We computed the minimum direct gap, volume per atom and density of 7 crystals of space group C2/m at the r2SCAN level in the unnamed code, and the table gathers the values.

| crystal | minimum direct gap (eV) | volume per atom (Å³) | density (g/cm³) |
|---|---|---|---|
| Cd3Se2S | 0.5 | 22.1 | 6.6 |
| AlInCu2O4 | 1.5 | 11.8 | 5.9 |
| SiC | 1.2 | 10.8 | 3.1 |
| AlGa6N7 | 1.8 | 9.2 | 7.0 |
| HfCu2Se3 | 0.8 | 20.9 | 7.2 |
| Cd2Bi2O7 | 0.6 | 16.6 | 6.9 |
| Na2In3AgS6 | 1.3 | 20.6 | 4.6 |

Broadly, where the minimum direct gap is larger, the volume per atom is smaller. One departure concerns AlInCu2O4 and SiC. With 1.5 eV, AlInCu2O4 has a larger minimum direct gap than SiC with 1.2 eV, but its volume per atom is larger: 11.8 Å³ compared with 10.8 Å³. At the top end of the minimum direct gap values sits AlGa6N7 with 1.8 eV. At the bottom end is Cd3Se2S with 0.5 eV.